# Results for crystals that contain titanium: c-axis phonon-limited resistivity at 300 K, density of states near the Fermi level and formation energy

The table lists c-axis phonon-limited resistivity at 300 K, density of states near the Fermi level and formation energy for 9 crystals that contain titanium. I calculated every value with PBEsol, running the unnamed code.

| crystal | structure | c-axis phonon-limited resistivity at 300 K (μΩ cm) | DOS within 0.2 eV of the Fermi level (states/eV per atom) | formation energy (eV/atom) |
|---|---|---|---|---|
| TiCu2Ag | I-4m2 | 61.00 | 0.822 | 0.0398 |
| TiTaMo | P3m1 | 19.79 | 1.126 | −0.0936 |
| Ti2Mo3 | R-3m | 23.20 | 0.940 | −0.1599 |
| HfTiB2 | P4/mmm | 10.23 | 0.570 | −0.3455 |
| Ti2AlC | P6_3/mmc | 33.36 | 0.336 | −0.7690 |
| Ti3WC4 | I4/mmm | 27.04 | 0.290 | −0.7789 |
| TiTa3C4 | P4/mmm | 16.54 | 0.325 | −0.7819 |
| TiTaN2 | P-6m2 | 13.02 | 0.438 | −1.5721 |
| Zr3TiN4 | P4/mmm | 18.83 | 0.358 | −1.8821 |

Broadly speaking, a crystal with a higher density of states near the Fermi level also has a higher formation energy, but the pattern is not strict. Compare Zr3TiN4 with Ti3WC4. The density of states near the Fermi level of Zr3TiN4 is higher (0.358 states/eV per atom against 0.290 states/eV per atom), and still its formation energy of −1.8821 eV/atom is lower than that of Ti3WC4, which is −0.7789 eV/atom. The same goes for TiTaN2 compared with Ti2AlC. Its density of states near the Fermi level is higher, 0.438 states/eV per atom versus 0.336 states/eV per atom, but its formation energy, at −1.5721 eV/atom, is lower than the −0.7690 eV/atom of Ti2AlC. Averaged over the 3 crystals that contain carbon, the density of states near the Fermi level comes to 0.317 states/eV per atom. For the rest it is 0.709 states/eV per atom. Of all the crystals here, TiTaMo has the highest density of states near the Fermi level (1.126 states/eV per atom) and Ti3WC4 the lowest (0.290 states/eV per atom).